Results for crystals that contain cadmium: mean nearest-neighbour distance and density

The table below lists the mean nearest-neighbour distance and density of 12 crystals that contain cadmium, as they were calculated with SevenNet-0+D3(BJ) in SevenNet. The mean atomic mass listed in the table followed from the formula alone, not from the calculations.

| crystal | structure | mean nearest-neighbour distance (Å) | mean atomic mass (u) | density (g/cm³) |
|---|---|---|---|---|
| HgCdSe2 | Cm | 2.663 | 118 | 6.7 |
| MnCdTe2 | R3m | 2.724 | 106 | 5.4 |
| Cs2CdSe2O6 | R-3m | 2.050 | 57 | 5.1 |
| Cd5SeS4 | Imm2 | 2.549 | 77 | 4.9 |
| Mg3ZnCd2Se6 | Cm | 2.541 | 70 | 4.4 |
| Zn2Cd4Te5Se | Pmm2 | 2.697 | 108 | 5.7 |
| MgCdCl4 | C2/m | 2.548 | 46 | 3.2 |
| CdH2O2 | Cm | 1.243 | 29 | 4.8 |
| CdSnO2 | I4mm | 2.172 | 66 | 6.1 |
| CdAgHCO3 | P-6m2 | 1.625 | 40 | 5.3 |
| Be4CdSe5 | I-4m2 | 2.267 | 54 | 4.8 |
| CdCu2SnO4 | C2/m | 1.924 | 53 | 6.2 |

The values of the mean nearest-neighbour distance spanned the range between CdH2O2, with 1.243 Å, and MnCdTe2, with 2.724 Å. The mean nearest-neighbour distance and the mean atomic mass went largely together: a larger mean nearest-neighbour distance usually came with a higher mean atomic mass. One exception was MgCdCl4: its mean nearest-neighbour distance was larger than that of Cs2CdSe2O6 (2.548 Å against 2.050 Å), yet its mean atomic mass, 46 u, was lower than the 57 u of Cs2CdSe2O6.